Outward shift of the neighbours and maximum shift of a host atom for point defects in crystals that contain antimony

We calculated the outward shift of the neighbours and maximum shift of a host atom of 10 point defects in crystals that contain antimony with SevenNet-l3i5, using SevenNet, and the results are listed below.

| crystal | crystal structure | defect | mean outward shift of neighbours (Å) | max. shift of a host atom (Å) |
|---|---|---|---|---|
| NbFeSb | half-Heusler | Nb-on-Sb antisite, cell of 24 atoms | 0.0 | 0.0 |
| AlB5Sb6 | P3m1 | B vacancy (site 5 of 5), cell of 47 atoms | 0.0 | 0.0 |
| InBi2SbTe3Se3 | – | Se-on-Te antisite (next to 1 Bi and 2 In), sheet, cell of 20 atoms | 0.0 | 0.1 |
| PbSbBrO2 | I4mm | Br vacancy, cell of 24 atoms | 0.0 | 0.1 |
| Al3SbAs2 | I-4m2 | Al vacancy (next to 4 As), cell of 53 atoms | −0.2 | 0.2 |
| AlSb | zinc blende | Sb-on-Al antisite, cell of 32 atoms | 0.2 | 0.2 |
| InAlSb2 | Cm | Al vacancy (site 1 of 3), cell of 35 atoms | −0.2 | 0.3 |
| GaIn2Sb3 | P3m1 | In vacancy (site 1 of 2), cell of 23 atoms | −0.3 | 0.4 |
| In4Sb3As | P-4m2 | Sb vacancy (site 1 of 2), cell of 31 atoms | −0.3 | 0.9 |
| Al2GaIn2Sb5 | R3m | Sb vacancy (next to 1 Al and 3 Ga), cell of 29 atoms | −0.2 | 0.9 |

Crystals with a larger maximum shift of a host atom tend to have a smaller outward shift of the neighbours, though not in every case. An example that breaks the pattern: the Sb-on-Al antisite in AlSb (maximum shift of a host atom 0.2 Å, outward shift of the neighbours 0.2 Å) and the Nb-on-Sb antisite in NbFeSb (maximum shift of a host atom 0.0 Å, outward shift of the neighbours 0.0 Å). Although the maximum shift of a host atom of the Sb-on-Al antisite in AlSb is larger, its outward shift of the neighbours is larger. Crystals that contain indium (5 of them) have a mean maximum shift of a host atom of 0.5 Å, whereas the other crystals average 0.1 Å.